## Formation energy, density and band gap for crystals of space group Pm that contain sulfur

For each of 10 crystals of space group Pm that contain sulfur, the formation energy, density and band gap were calculated using vdW-DF-cx as implemented in SIESTA, and the results are collected in the following table.

```
crystal      formation energy (eV/atom)  density (g/cm³)  band gap (eV)
Sn4Te5S3                         -0.249             5.86            0.0
W4Te5S3                          -0.283             8.53            0.0
Ge4Se3S                          -0.358             5.16            0.7
Mo4Te5S3                         -0.432             6.52            0.0
Sn4Se3S                          -0.574             5.87            0.6
Nb4Te5S3                         -0.713             6.23            0.0
ReMoS4                           -0.834             6.57            0.0
Nb2W2TeSeS6                      -0.996             6.68            0.0
Na10In2Se7S                      -1.081             3.29            1.5
Mg3Zn2CdS6                       -1.184             3.13            2.2
```

- In most cases, a crystal whose band gap is larger has a density that is lower.
- A comparison of Sn4Se3S and Sn4Te5S3 runs against this tendency. Sn4Se3S has the larger band gap of the two (0.6 eV against 0.0 eV), while its density (5.87 g/cm³) is higher than that of Sn4Te5S3 (5.86 g/cm³).
- The mean density is 6.76 g/cm³ for the 5 crystals that contain tellurium and 4.80 g/cm³ for those that do not.
- The values of density span the interval between 3.13 g/cm³, for Mg3Zn2CdS6, and 8.53 g/cm³, for W4Te5S3.